For 8 crystals of space group P6_3/mmc, maximum atomic spin moment and volume per atom were computed at the LDA level using VASP and are summarized in the table. The mean atomic mass column is obtained from composition alone, not from the calculations.

```
crystal   mean atomic mass (u)  max. spin moment of an atom (μB)  volume per atom (Å³)
SmTe                     139.0                               5.6                38.909
TiClF                     34.1                               0.6                18.349
EuCuP                     82.2                               6.5                17.901
Zr2Fe3Ge                  70.4                               1.3                13.770
MnGaPt                   106.6                               3.0                13.723
TiFe2                     53.2                               0.6                11.465
Fe3Ge                     60.0                               1.3                10.730
Co                        58.9                               1.5                10.028
```

The maximum atomic spin moment averages 1.1 μB over the 3 entries that contain iron and 3.4 μB over all other entries. In most cases the mean atomic mass is higher where the maximum atomic spin moment is larger. Co deviates from this trend: its maximum atomic spin moment (1.5 μB) exceeds that of Zr2Fe3Ge (1.3 μB), yet its mean atomic mass (58.9 u) is lower than that of Zr2Fe3Ge (70.4 u).